# Crystals of space group P-6m2: elastic constant C33, Young's modulus and Poisson's ratio

This table holds calculated values of the elastic constant C33, Young's modulus and Poisson's ratio for 8 crystals of space group P-6m2. All calculations used MACE-MPA-0 and were run in MACE 0.3.16.

| crystal | C33 (GPa) | Young's modulus (GPa) | Poisson's ratio |
|---|---|---|---|
| TaNb2CN2 | 559.79 | 310 | 0.3417 |
| Cu3Ru | 249.10 | 155 | 0.3368 |
| Lu2GaInO6 | 217.94 | 176 | 0.3149 |
| RhRu3 | 584.76 | 484 | 0.2605 |
| MnZnSe2 | 62.38 | 35 | 0.3849 |
| Fe2SiGe | 291.45 | 227 | 0.2564 |
| Al6CoNi | 288.48 | 97 | 0.3735 |
| Ni3CuSn2 | 242.53 | 73 | 0.4069 |

At the top of the range in elastic constant C33 sits RhRu3 with 584.76 GPa, and at the bottom MnZnSe2 with 62.38 GPa. In most cases, the crystal with the higher Young's modulus also has the higher elastic constant C33. Compare Lu2GaInO6 and Al6CoNi: Lu2GaInO6 has a higher Young's modulus, 176 GPa against 97 GPa, and still its elastic constant C33 of 217.94 GPa is lower than the 288.48 GPa of Al6CoNi.